Calculated values of the formation energy and volume per atom are reported here for 11 crystals of space group Pmmn. All calculations were carried out in SIESTA at the LDA level.

| crystal | formation energy (eV/atom) | volume per atom (Å³) |
|---|---|---|
| CuSe | −0.01 | 17.04 |
| Ni3Sn | −0.18 | 12.16 |
| TaNi3 | −0.40 | 11.53 |
| Al4CuIr | −0.42 | 16.08 |
| MoSnS4 | −0.54 | 19.43 |
| ZnPbS2 | −0.62 | 20.44 |
| CdPbS2 | −0.67 | 22.30 |
| Pb2AsF | −0.90 | 23.99 |
| WMoS4 | −1.12 | 16.96 |
| TiBrO | −2.65 | 16.73 |
| Ta2O5 | −3.26 | 13.45 |

No clear relation between the volume per atom and the formation energy is seen in this table. The mean volume per atom is 22.24 Å³ for the 3 crystals that contain lead and 15.42 Å³ for all others.